**Calculated formation energy and net spin moment per atom of crystals of space group Pbam**

The table covers 11 crystals of space group Pbam. Their formation energy and net spin moment per atom were obtained from calculations with PBE+U in VASP. No calculation is involved in the mean atomic mass. It is fixed by the formula.

```json
[
  {"crystal": "EuReC4", "formation energy (eV/atom)": 0.536, "mean atomic mass (u)": 64.37, "net moment per atom (μB)": 0.00},
  {"crystal": "Eu2Sc2Pt7Si2", "formation energy (eV/atom)": -0.966, "mean atomic mass (u)": 139.66, "net moment per atom (μB)": 1.09},
  {"crystal": "Ca2Mn2O5", "formation energy (eV/atom)": -2.590, "mean atomic mass (u)": 30.00, "net moment per atom (μB)": 0.89},
  {"crystal": "Mg2MnO4", "formation energy (eV/atom)": -2.555, "mean atomic mass (u)": 23.93, "net moment per atom (μB)": 0.43},
  {"crystal": "Ga4Ni2O9", "formation energy (eV/atom)": -1.644, "mean atomic mass (u)": 36.02, "net moment per atom (μB)": 0.13},
  {"crystal": "Gd5In4Pd2", "formation energy (eV/atom)": -0.655, "mean atomic mass (u)": 132.58, "net moment per atom (μB)": 3.37},
  {"crystal": "V2Ga4O9", "formation energy (eV/atom)": -2.124, "mean atomic mass (u)": 34.98, "net moment per atom (μB)": 0.27},
  {"crystal": "RbCrOF3", "formation energy (eV/atom)": -2.644, "mean atomic mass (u)": 35.08, "net moment per atom (μB)": 0.00},
  {"crystal": "Eu5Pb2P6", "formation energy (eV/atom)": -0.774, "mean atomic mass (u)": 104.62, "net moment per atom (μB)": 2.68},
  {"crystal": "Ga2Ni2Bi2O9", "formation energy (eV/atom)": -1.612, "mean atomic mass (u)": 54.59, "net moment per atom (μB)": 0.13},
  {"crystal": "Mn4Bi2O9", "formation energy (eV/atom)": -1.807, "mean atomic mass (u)": 52.11, "net moment per atom (μB)": 1.07}
]
```

A higher mean atomic mass mostly goes with a higher formation energy. Eu2Sc2Pt7Si2 has a higher mean atomic mass than EuReC4, 139.66 u against 64.37 u, but a lower formation energy, -0.966 eV/atom against 0.536 eV/atom. This runs against the trend.

Likewise, RbCrOF3 has a higher mean atomic mass than Mg2MnO4 (35.08 u vs. 23.93 u) but the lower formation energy of the two (-2.644 eV/atom vs. -2.555 eV/atom). Of all entries, the formation energy is highest for EuReC4, at 0.536 eV/atom, and lowest for RbCrOF3, at -2.644 eV/atom.